In this section I turn to 6 films with (110) faces. Their minimum direct gap, ionisation energy and surface energy relative to the bulk and H2, as listed below, come from calculations with PBEsol that I carried out in GPAW.

```
crystal	crystal structure	film	minimum direct gap (eV)	ionisation energy (eV)	surface energy against bulk and H2 (J/m²)
C(110)	diamond	16.4 Å, H-capped	2.0	2.960	-0.786
SiC(110)	zinc blende	12.3 Å, H-capped	1.7	5.064	-0.042
Si(110)	C2/m	6.5 Å, H-capped	2.3	5.169	0.140
Ge(110)	Ia-3	7.4 Å, H-capped	0.6	4.448	0.413
Ge3Sn(110)	C2/m	8.0 Å, H-capped	1.1	4.712	0.426
Sn(110)	diamond	11.6 Å, H-capped	0.3	4.447	0.475
```

The minimum direct gap ranges from 0.3 eV for Sn(110) to 2.3 eV for Si(110). Looking down the table, I see that the crystals with a higher surface energy relative to the bulk and H2 mostly show a smaller minimum direct gap. I note an exception in Si(110) and C(110). Although Si(110) has a higher surface energy relative to the bulk and H2 (0.140 J/m²) than C(110) (−0.786 J/m²), its minimum direct gap of 2.3 eV is larger than the 2.0 eV found for C(110).